# Results for crystals of space group P31m, formation energy, band gap and lattice parameter a

The table lists formation energy, band gap and lattice parameter a for 6 crystals of space group P31m, all calculated with WC in GPAW.

```
crystal        formation energy (eV/atom)  band gap (eV)   a (Å)
Al3Ga3Sb2As3P                       -0.30            0.9  7.0719
ZrSi5C6                             -0.17            1.2  5.5359
Si5PbC6                              0.07            2.1  5.5014
Si5SnC6                             -0.06            2.3  5.4668
Al2InSi3C3N3                        -0.60            2.9  5.4532
Si5GeC6                             -0.15            2.2  5.3791
```

There is a general tendency for a larger band gap to come with a smaller lattice parameter a. Compared with Si5GeC6, Si5SnC6 has a larger band gap, 2.3 eV against 2.2 eV, and nevertheless a larger lattice parameter a, 5.4668 Å against 5.3791 Å. Replacing one element by the next one down its group raises the lattice parameter a every time: Si5GeC6 5.3791 Å, Si5SnC6 5.4668 Å, Si5PbC6 5.5014 Å. The largest lattice parameter a in the table belongs to Al3Ga3Sb2As3P (7.0719 Å), the smallest lattice parameter a to Si5GeC6 (5.3791 Å).